# Mean nearest-neighbour distance, band gap and ionisation energy of films that contain potassium

This table covers 6 films that contain potassium. It shows mean nearest-neighbour distance, band gap and ionisation energy. Each value is an r2SCAN+D3(BJ)-ATM result from the unnamed code.

| crystal | crystal structure | film | mean nearest-neighbour distance (Å) | band gap (eV) | ionisation energy (eV) |
|---|---|---|---|---|---|
| K2O(110) | antifluorite | 11.2 Å | 2.672 | 1.434 | 2.525 |
| KSrCO3F(11-20) | P-6m2 | 13.1 Å | 1.819 | 4.295 | 5.755 |
| KBrO3(11-20) | R3m | 17.8 Å | 1.886 | 4.311 | 6.663 |
| KCaCO3F(11-20) | P-6m2 | 7.7 Å | 1.762 | 4.587 | 5.987 |
| KF(110) | rock salt | 15.0 Å | 2.598 | 5.514 | 5.929 |
| K2NaAlF6(110) | Fm-3m | 5.7 Å | 2.000 | 6.335 | 7.758 |

Of all the crystals here, K2NaAlF6(110) has the highest ionisation energy. Its value is 7.758 eV. The lowest ionisation energy is that of K2O(110), 2.525 eV. As a rule, a higher ionisation energy goes with a larger band gap. Some crystals may not follow it. KBrO3(11-20) goes against this. Its ionisation energy is higher than that of KF(110), 6.663 eV against 5.929 eV. Yet its band gap is smaller: 4.311 eV against 5.514 eV.